This table collects minimum direct gap and formation energy for 10 crystals that contain zirconium, all obtained from PBEsol calculations in CP2K 2026.2.

```
crystal            structure  minimum direct gap (eV)  formation energy (eV/atom)
Zr3TiS8                 Amm2                     0.49                       -1.37
SrZrO3      cubic perovskite                     3.56                       -3.33
ZrHfPb2O6               P4mm                     2.48                       -2.63
ZrHf2Pb3O9                Cm                     2.74                       -2.62
La2Zr2O7              Cmc2_1                     3.76                       -3.49
KLaZr2O6              P4/mmm                     3.14                       -3.26
Zr2HfO6                 Immm                     3.64                       -3.55
ZrGe3O8                 P2/m                     1.23                       -2.04
ZrHf3O8                   Cm                     4.97                       -3.58
ZrO2                  Pca2_1                     4.03                       -3.53
```

The extremes of formation energy are -1.37 eV/atom for Zr3TiS8 and -3.58 eV/atom for ZrHf3O8. Crystals with a larger minimum direct gap mostly have a lower formation energy. Compare ZrHf2Pb3O9 and ZrHfPb2O6. The minimum direct gap is 2.74 eV for ZrHf2Pb3O9 and 2.48 eV for ZrHfPb2O6, and the formation energy is -2.62 eV/atom for ZrHf2Pb3O9 and -2.63 eV/atom for ZrHfPb2O6. The crystal with the larger minimum direct gap thus has the higher formation energy, against the tendency.